### Results for crystals that contain carbon: density of states near the Fermi level and Fermi velocity

Here we turn to 8 crystals that contain carbon. Their density of states near the Fermi level and Fermi velocity, as listed in the table, come from calculations with LDA+SOC performed in FLEUR. Geometries were taken from an earlier relaxation with PBE. The column for mean atomic mass stands apart from the others, being derived from the formula rather than calculated.

\begin{tabular}{lrrrr}
\hline
crystal & structure & DOS within 0.2 eV of the Fermi level (states/eV per atom) & mean Fermi velocity (×10⁵ m/s) & mean atomic mass (u) \\
\hline
NbVC2 & P4/mmm & 0.5 & 5.0 & 42 \\
SnC & rock salt & 0.5 & 6.8 & 65 \\
GeC & rock salt & 0.5 & 7.1 & 42 \\
TaNbC2 & P4/mmm & 0.3 & 8.3 & 74 \\
TiNbC2 & P4/mmm & 0.3 & 6.1 & 41 \\
TiTaC2 & P4/mmm & 0.3 & 6.6 & 63 \\
HfTaC2 & P4/mmm & 0.3 & 7.5 & 96 \\
SiC & rock salt & 0.2 & 5.0 & 20 \\
\hline
\end{tabular}

Broadly speaking, Fermi velocity and mean atomic mass move together: the crystals whose Fermi velocity is higher mostly show a higher mean atomic mass. The tendency is not without exceptions. Thus GeC has a higher Fermi velocity than TiTaC2 (7.1 ×10⁵ m/s against 6.6 ×10⁵ m/s), yet its mean atomic mass is lower: 42 u compared with 63 u.

Splitting the table, one finds a mean Fermi velocity of 7.5 ×10⁵ m/s among the 3 crystals that contain tantalum and of 6.0 ×10⁵ m/s among the others. No consistent trend appears in SiC 5.0 ×10⁵ m/s, GeC 7.1 ×10⁵ m/s, SnC 6.8 ×10⁵ m/s: going down the group, the Fermi velocity rises at some steps and falls at others.